The numbers in this table are calculated, not measured: mean nearest-neighbour distance and density of states near the Fermi level for 18 crystals that contain antimony, from rVV10 runs in VASP. The mean atomic mass doesn't depend on the calculations at all. It follows from the formula.

| crystal | structure | mean nearest-neighbour distance (Å) | mean atomic mass (u) | DOS within 0.2 eV of the Fermi level (states/eV per atom) |
|---|---|---|---|---|
| GaB3Sb2N2 | Pmm2 | 1.71 | 46.7 | 0.12 |
| B2SbN | P-3m1 | 1.82 | 39.3 | 0.23 |
| Ga3InSbN3 | P3m1 | 2.12 | 61.0 | 0.14 |
| GaInSbN | R3m | 2.27 | 80.1 | 0.25 |
| NiSbS3 | C2/m | 2.39 | 55.3 | 0.49 |
| In4Sb3N | P-43m | 2.52 | 104.8 | 0.45 |
| V3Sb | Pm-3n | 2.55 | 68.6 | 0.68 |
| GeSb2S4 | R-3m | 2.58 | 63.5 | 0.43 |
| NbCoSb | half-Heusler | 2.61 | 91.2 | 1.53 |
| NbSbSe4 | P-6m2 | 2.76 | 88.4 | 0.83 |
| Al4BiSb3 | I4mm | 2.82 | 85.3 | 0.20 |
| CdPtSb3 | I4mm | 2.86 | 134.6 | 0.51 |
| Ca2Hg2SbAs | P4mm | 2.87 | 113.0 | 0.15 |
| Ga4BiSb3 | I4mm | 2.88 | 106.6 | 0.36 |
| CdAgSb3 | I4mm | 2.95 | 117.1 | 0.47 |
| GaGe2SbTe5 | P3m1 | 2.97 | 108.3 | 0.35 |
| In4BiSb3 | I4mm | 3.09 | 129.2 | 0.33 |
| Tl4BiSb3 | I4/mmm | 3.37 | 174.0 | 0.55 |

The mean nearest-neighbour distance runs from 1.71 Å for GaB3Sb2N2 up to 3.37 Å for Tl4BiSb3. In most cases the crystal with the larger mean nearest-neighbour distance also has the higher mean atomic mass. Compare GaGe2SbTe5 with CdPtSb3: mean nearest-neighbour distance is 2.97 Å and 2.86 Å, mean atomic mass is 108.3 u and 134.6 u. So GaGe2SbTe5 has the larger mean nearest-neighbour distance but the lower mean atomic mass.